Point defects in crystals that contain silicon: calculated change in volume per atom, maximum atomic spin moment, distance to the site's neighbours and maximum gap near the Fermi level

Calculated values of the change in volume per atom, maximum atomic spin moment, distance to the site's neighbours and maximum gap near the Fermi level are reported here for 6 point defects in crystals that contain silicon. All calculations were carried out in Quantum ESPRESSO at the PBEsol level.

| crystal | crystal structure | defect | change in volume (%) | max. spin moment of an atom (μB) | mean distance to neighbours (Å) | max. gap near the Fermi level (eV) |
|---|---|---|---|---|---|---|
| SiO2 | C2 | 6.25% N | 1.4 | 0.50 | 1.681 | 4.215 |
| LaNbSi2O8 | I-4m2 | Fe-doped, cell of 48 atoms | 0.7 | 1.44 | 1.727 | 0.711 |
| HfSiO4 | F-43m | Al-doped, cell of 24 atoms | 2.7 | 0.12 | 1.748 | 4.688 |
| Si3GeO8 | C2/m | 6.25% N | 0.9 | 0.53 | 1.826 | 2.995 |
| Ge2SiN4 | I-42d | 25% In | 7.0 | 0.14 | 2.038 | 1.556 |
| TiSiN2O | Cc | 16.7% Cl | 2.3 | 0.28 | 2.291 | 2.315 |

Of all entries, Ge2SiN4 with 25% In has the largest change in volume per atom, at 7.0 %, while Fe-doped LaNbSi2O8 has the smallest, at 0.7 %. Crystals with a larger change in volume per atom tend to have a smaller maximum atomic spin moment. Against the trend, a larger change in volume per atom is found for Ge2SiN4 with 25% In than for Al-doped HfSiO4 (7.0 % and 2.7 %), whereas the maximum atomic spin moment of Ge2SiN4 with 25% In is larger: 0.14 μB, compared with 0.12 μB.